### The net spin moments per atom of crystals that contain chromium

Calculations with r2SCAN in VASP 6.6.1 provide the net spin moments per atom of 10 crystals that contain chromium, which are set out in the table below. The geometries were not relaxed anew here, but taken from an earlier relaxation with PBE+U. The mean atomic mass listed in the table is not a result of the calculations but follows directly from the chemical formula.

```
crystal     structure  net moment per atom (μB)  mean atomic mass (u)
CsK2Cr2F9       P-62c                     0.000                  34.7
Ca3MnCrO6        R-3c                     0.636                  29.4
VCrO2F4          P3_1                     0.375                  26.4
Ba2LuCr3O8     P4/mmm                     0.000                  52.4
Ba3CrPdO6        C2/c                     0.000                  60.6
Li3Cr2O5           Cm                     0.500                  20.5
Sr3CrCoO6        R-3c                     0.272                  42.7
LiCrIrO4       P4_322                     0.000                  45.0
Cr5Fe3O14        P31m                     0.909                  29.6
Sr2CrFeO5        Fmm2                     0.000                  40.3
```

Looking across the table, the mean atomic mass is mostly lower where the net spin moment per atom is larger, even if this does not hold for every pair of crystals. An exception can be seen in Sr3CrCoO6 compared with CsK2Cr2F9, since Sr3CrCoO6 has a larger net spin moment per atom (0.272 μB as opposed to 0.000 μB) but a higher mean atomic mass (42.7 u as opposed to 34.7 u). Likewise, Cr5Fe3O14 has a larger net spin moment per atom than VCrO2F4, with 0.909 μB as opposed to 0.375 μB, but its mean atomic mass is higher: 29.6 u for Cr5Fe3O14 and 26.4 u for VCrO2F4.